The table below lists the density of states near the Fermi level, net spin moment per atom, degree of spin polarisation near the Fermi level and formation energy of 7 crystals of three elements, all calculated with PBE in Quantum ESPRESSO 7.5.

| crystal | structure | DOS within 0.2 eV of the Fermi level (states/eV per atom) | net moment per atom (μB) | degree of spin polarisation (%) | formation energy (eV/atom) |
|---|---|---|---|---|---|
| Zr3VN | Cmcm | 0.8 | 0.448 | 6.0 | −0.64 |
| Mn2HN | R-3m | 0.5 | 0.957 | 9.9 | −0.18 |
| Mn3Al3Ir2 | P-6m2 | 0.6 | 1.264 | 29.8 | −0.37 |
| YMnBi2 | I4/mmm | 0.5 | 0.982 | 42.2 | −0.29 |
| Co3NiCu | Imm2 | 1.0 | 1.128 | 68.3 | 0.06 |
| FeCoPd2 | F-43m | 1.0 | 1.368 | 69.8 | 0.09 |
| Co2NiPd | Pmm2 | 1.0 | 1.171 | 71.8 | 0.06 |

On the whole, crystals with a higher degree of spin polarisation near the Fermi level also have a higher formation energy, though the rule is not strict. One pair that breaks the pattern is Mn3Al3Ir2 and Mn2HN. Although Mn3Al3Ir2 has a higher degree of spin polarisation near the Fermi level (29.8 %, compared with 9.9 % for Mn2HN), its formation energy is lower (−0.37 eV/atom, compared with −0.18 eV/atom). FeCoPd2 has the highest formation energy in the table, 0.09 eV/atom, and Zr3VN the lowest formation energy, −0.64 eV/atom.